Calculations with PBEsol in Quantum ESPRESSO give the Poisson's ratio and transverse speed of sound shown here. The set holds 12 crystals that contain titanium.

```
crystal     structure  Poisson's ratio  transverse speed of sound (km/s)
Mg3TiB8        P6/mmm             0.17                             6.923
Ti2TaSi6         C222             0.17                             4.898
TiAl3          I4/mmm             0.18                             5.187
Ba2ZrTiO6        P4mm             0.24                             3.907
TiNi3      Cu3Au type             0.28                             3.628
TiRu6Mo        P4/mmm             0.29                             3.585
Ti2FeRe        P4/mmm             0.30                             3.150
TiMo2          I4/mmm             0.30                             3.301
TiVGe2           Pmmm             0.31                             2.996
Ti3Hg      Cu3Au type             0.32                             2.533
Ti2FeCo       Heusler             0.32                             3.354
TiW2        CdI2 type             0.34                             2.450
```

In most cases, the Poisson's ratio is lower when the transverse speed of sound is higher. This is a tendency, not a law. Not every crystal fits. Ti2FeCo has a higher transverse speed of sound than Ti2FeRe (3.354 km/s against 3.150 km/s), but a higher Poisson's ratio (0.32 against 0.30).